I calculated the refractive index, minimum direct gap and birefringence of 9 crystals of space group P4_2/mnm with r2SCAN, using the unnamed code, and collected the results in the following table.

| crystal | long-wavelength refractive index | minimum direct gap (eV) | birefringence, extraordinary less ordinary index |
|---|---|---|---|
| TiO2 | 2.645 | 2.220 | 0.23 |
| ZnSe | 2.455 | 2.009 | 0.01 |
| MgTe | 2.178 | 3.086 | 0.00 |
| ZrO2 | 2.161 | 4.128 | 0.13 |
| MgSe | 2.018 | 3.292 | 0.00 |
| BeO | 1.696 | 8.117 | −0.01 |
| CdF2 | 1.556 | 3.572 | 0.04 |
| ZnF2 | 1.555 | 4.278 | 0.03 |
| MgF2 | 1.397 | 8.070 | 0.01 |

I found that a larger minimum direct gap usually went together with a lower refractive index. An exception to this was BeO: its minimum direct gap (8.117 eV) was larger than that of ZnF2 (4.278 eV), but its refractive index (1.696) was higher than that of ZnF2 (1.555). At the top end, the minimum direct gap of BeO was 8.117 eV. At the bottom end was ZnSe, with a minimum direct gap of 2.009 eV.